Below you'll find 8 crystals of three elements with their shear modulus, elastic constant C44 and mean nearest-neighbour distance. These are calculated values. The method was optB86b-vdW, run in VASP 6.6.1. The mean atomic mass is simply taken from the composition.

| crystal | structure | shear modulus (GPa) | C44 (GPa) | mean nearest-neighbour distance (Å) | mean atomic mass (u) |
|---|---|---|---|---|---|
| Sc2AlN3 | P-3m1 | 155.09 | 145 | 2.16 | 26.5 |
| ZrRu3C | Pm-3m | 164.93 | 145 | 2.21 | 81.3 |
| BaSnO3 | cubic perovskite | 95.65 | 94 | 2.25 | 60.8 |
| In4PN3 | P-43m | 40.16 | 55 | 2.25 | 66.5 |
| Sc2InN3 | P-3m1 | 122.35 | 101 | 2.26 | 41.1 |
| ZrTaC2 | P4/mmm | 205.23 | 181 | 2.28 | 74.0 |
| Ca3SnO | Pm-3m | 50.50 | 54 | 2.60 | 51.0 |
| Sr3SnO | Pm-3m | 39.31 | 41 | 2.77 | 79.5 |

Crystals with a higher shear modulus mostly have a higher elastic constant C44 as well. It is a tendency, not a strict rule. Ca3SnO and In4PN3 go against this. Ca3SnO has the higher shear modulus, 50.50 GPa against 40.16 GPa. Yet its elastic constant C44 is lower, 54 GPa against 55 GPa. 3 crystals in the table contain oxygen. Their mean elastic constant C44 is 63 GPa, against 125 GPa for the others.